The table below lists the maximum atomic orbital moment and net spin moment per atom of 11 crystals of three elements, calculated with PBEsol+SOC in VASP. The structures were taken from an earlier relaxation with r2SCAN. Unlike the other columns, the mean atomic mass is obtained from the formula rather than from the calculations.

| crystal | max. orbital moment of an atom (μB) | net moment per atom (μB) | mean atomic mass (u) |
|---|---|---|---|
| Mg4NiO5 (C2/m) | 0.13 | 0.200 | 23.59 |
| TiVO4 (I4_1md) | 0.02 | 0.167 | 27.13 |
| TiCrN2 (P4/mmm) | 0.04 | 0.621 | 31.97 |
| NiCu3O4 (Fmmm) | 0.01 | 0.077 | 39.17 |
| Ti2Al5Ag (Amm2) | 0.00 | 0.011 | 42.31 |
| Mn2AlCo (F-43m) | 0.06 | 1.767 | 48.95 |
| Al4FeOs (Pmc2_1) | 0.01 | 0.057 | 59.00 |
| FeCo2Ge (Heusler) | 0.07 | 1.365 | 61.59 |
| TiNbCo4 (Pmma) | 0.04 | 0.276 | 62.75 |
| TiNbCo4 (F-43m) | 0.03 | 0.230 | 62.75 |
| FeNi2Pt (P4/mmm) | 0.08 | 1.175 | 92.08 |

The net spin moment per atom ranges from 0.011 μB for Ti2Al5Ag to 1.767 μB for Mn2AlCo. In general, a larger maximum atomic orbital moment goes with a larger net spin moment per atom, although the trend is not strict. Mg4NiO5 and TiCrN2 run against this tendency. Mg4NiO5 has the larger maximum atomic orbital moment of the two (0.13 μB and 0.04 μB), while its net spin moment per atom is smaller (0.200 μB and 0.621 μB).